Calculated maximum shift of a host atom and defect formation energy for point defects in crystals that contain vanadium

The following table holds calculated values of the maximum shift of a host atom and defect formation energy for 10 point defects in crystals that contain vanadium. The calculations were done with PET-OMat-S in UPET 0.3.1.

| crystal | crystal structure | defect | max. shift of a host atom (Å) | defect formation energy (eV) |
|---|---|---|---|---|
| VFeCoSi | F-43m | Co-on-Fe antisite, cell of 32 atoms | 0.02 | 0.1 |
| VMoB4 | Pmmm | B vacancy (site 2 of 2), cell of 23 atoms | 0.05 | −0.1 |
| HfNb2VC4 | R3m | Nb vacancy (site 1 of 2), cell of 31 atoms | 0.09 | 4.7 |
| VPt2Si3 | Pmc2_1 | V-on-Si antisite (9-fold site), cell of 24 atoms | 0.12 | 1.1 |
| Ti3VSi4 | Pmmm | V-on-Si antisite (site 1 of 2), cell of 32 atoms | 0.17 | 0.4 |
| Ti2Ta2NbVC6 | Amm2 | C vacancy (site 5 of 6), cell of 23 atoms | 0.22 | 0.4 |
| HfTiVN3 | P3m1 | Hf vacancy, cell of 23 atoms | 0.22 | 2.5 |
| VWSi2C4 | P3m1 | C vacancy (next to 3 Si and 1 V), cell of 31 atoms | 0.30 | 1.7 |
| VWMoSi6 | Fmm2 | C interstitial, cell of 28 atoms | 0.31 | 3.2 |
| TaNbVC3 | P3m1 | C interstitial, cell of 25 atoms | 0.56 | 4.9 |

Where the maximum shift of a host atom is larger, the defect formation energy is mostly higher too. This does not hold for the C vacancy in Ti2Ta2NbVC6 and the Nb vacancy in HfNb2VC4. The maximum shift of a host atom of the C vacancy in Ti2Ta2NbVC6 is larger (0.22 Å against 0.09 Å), but its defect formation energy is lower, at 0.4 eV against 4.7 eV.

Only neutral defects were considered, and their energies were obtained for atoms exchanged with the pure elements.